Calculations with PBEsol in SIESTA yielded the density, lattice parameter a and formation energy of 12 crystals of space group Pmmm that contain germanium, which are listed below. Only the mean atomic mass is taken directly from the formula rather than from the calculations.

\begin{tabular}{lrrrr}
\hline
crystal & density (g/cm³) & a (Å) & formation energy (eV/atom) & mean atomic mass (u) \\
\hline
Si3GeO8 & 4.7 & 2.754 & -2.4727 & 23.7 \\
Zr3GeO8 & 5.4 & 3.178 & -3.0069 & 39.5 \\
V4Si3Ge & 5.7 & 3.270 & -0.3218 & 45.1 \\
GeSn3O8 & 6.5 & 3.190 & -1.5908 & 46.4 \\
Ti3VSi2Ge2 & 5.6 & 3.557 & -0.4722 & 49.5 \\
Ti3NbSi2Ge2 & 5.9 & 3.616 & -0.5022 & 54.7 \\
LiLaGeP2 & 4.9 & 3.964 & -0.7804 & 56.1 \\
TiNbSiGe & 6.4 & 3.588 & -0.4719 & 60.4 \\
TiVGe2 & 6.8 & 3.508 & -0.3331 & 61.0 \\
Ti3TaSi2Ge2 & 7.1 & 3.619 & -0.4634 & 65.7 \\
TiNbGe2 & 7.3 & 3.634 & -0.4165 & 71.5 \\
HfTiSiGe & 8.3 & 3.753 & -0.5404 & 81.8 \\
\hline
\end{tabular}

Crystals with a larger lattice parameter a tend to have a higher mean atomic mass as well. Not all crystals follow this pattern. The lattice parameter a is larger for Ti3NbSi2Ge2 (3.616 Å) than for TiVGe2 (3.508 Å), whereas the mean atomic mass of Ti3NbSi2Ge2 (54.7 u) is lower than that of TiVGe2 (61.0 u). Separating the 3 crystals that contain oxygen from the others gives mean values of the lattice parameter a of 3.041 Å and 3.612 Å, respectively.